The table lists the outward shift of the neighbours and defect formation energy of 15 point defects in crystals that contain silicon, calculated with PBE in Quantum ESPRESSO 7.5.

| crystal | crystal structure | defect | mean outward shift of neighbours (Å) | defect formation energy (eV) |
|---|---|---|---|---|
| Si3Ge3N8 | P-6 | N vacancy (next to 2 Ge and 1 Si), cell of 27 atoms | 0.1 | 2.82 |
| Si2GeN4 | P2_1/m | N vacancy (site 4 of 4), cell of 27 atoms | -0.1 | 3.23 |
| BaIn4Si3 | P4/mmm | Si vacancy (5-fold site), cell of 31 atoms | 0.2 | -0.14 |
| MoSi2C3 | P3m1 | Si vacancy (site 2 of 2), cell of 23 atoms | 0.2 | 4.74 |
| V3Si | Pm-3n | V-on-Si antisite, cell of 32 atoms | 0.0 | 2.21 |
| Si5GeN8 | Pm | N vacancy (site 8 of 8), cell of 27 atoms | 0.0 | 5.37 |
| TiWSi4 | F222 | Si vacancy (next to 5 Si, 3 Ti and 2 W), cell of 35 atoms | 0.0 | 1.42 |
| SiC | P6_3mc | C vacancy (site 1 of 3), cell of 47 atoms | 0.0 | 3.55 |
| TaSiC2 | P3m1 | C vacancy (site 6 of 6), cell of 35 atoms | 0.0 | 1.14 |
| Cr3Si | Pm-3n | Si-on-Cr antisite, cell of 32 atoms | 0.0 | 0.49 |
| ZrVSi | P4/nmm | V vacancy, cell of 23 atoms | 0.0 | 2.93 |
| SiGeO4 | Cmmm | Si-on-Ge antisite, cell of 24 atoms | -0.1 | -2.96 |
| Nb3Si | Pm-3n | Si vacancy, cell of 31 atoms | 0.0 | 3.11 |
| PdPt3Si2 | C222 | Pt vacancy (site 2 of 3), cell of 23 atoms | -0.1 | 1.73 |
| Zr2SiGeO8 | I-4 | O vacancy (next to 1 Ge), cell of 23 atoms | -0.4 | 3.65 |

The defect formation energy ranges from -2.96 eV for the Si-on-Ge antisite in SiGeO4 to 5.37 eV for the N vacancy in Si5GeN8. The data give no clear link between the outward shift of the neighbours and the defect formation energy. Splitting the table, we find a mean defect formation energy of 3.81 eV for the 3 crystals that contain nitrogen and of 1.82 eV for all others.

Neutral defects are considered throughout, and the energies use the pure elements as the reservoir for exchanged atoms.